I calculated the volume per atom and density of 14 crystals that contain strontium with PBE, using the unnamed code, and put the results in the table below. The mean atomic mass in the table is taken from the formula and is not a calculation result.

| crystal | structure | mean atomic mass (u) | volume per atom (Å³) | density (g/cm³) |
|---|---|---|---|---|
| SrMo2 | Pnnm | 93.17 | 25.09 | 6.17 |
| SrO | P4/mmm | 51.81 | 31.07 | 2.77 |
| SrMo | P4/mmm | 91.78 | 23.02 | 6.62 |
| SrBr3 | P4/mmm | 81.83 | 29.55 | 4.60 |
| Sr3Zn2H | P4/mmm | 65.77 | 38.64 | 2.83 |
| RbSr | P6/mmm | 86.54 | 71.32 | 2.02 |
| Sr3Rh | I4/mmm | 91.44 | 32.85 | 4.62 |
| Sr2Be | I4/mcm | 61.42 | 35.86 | 2.84 |
| SrRe3 | P6/mmm | 161.56 | 18.73 | 14.32 |
| SrAl2O2 | P6/mmm | 34.72 | 16.04 | 3.59 |
| Sr3CuH2 | P-62m | 54.74 | 35.14 | 2.59 |
| BaSr2 | P6_3/mmc | 104.19 | 57.36 | 3.02 |
| SrC3 | P1 | 30.91 | 11.02 | 4.66 |
| Sr3ZnGa2 | P6/mmm | 77.95 | 43.79 | 2.96 |

The density ranges from 2.02 g/cm³ for RbSr up to 14.32 g/cm³ for SrRe3. In general, the volume per atom goes down as the density goes up. Where the density is higher, the volume per atom tends to be smaller. I'd point to BaSr2 and SrO as one exception. The density is 3.02 g/cm³ for BaSr2 and 2.77 g/cm³ for SrO, while the volume per atom is 57.36 Å³ for BaSr2 and 31.07 Å³ for SrO, so the volume per atom of BaSr2 is larger despite its higher density. Its larger volume per atom would make BaSr2 less dense than SrO, but the heavier atoms reverse that: 104.19 u on average for BaSr2, against 51.81 u for SrO.

Volumes from PBE are usually slightly too large, and the densities slightly too low as a result.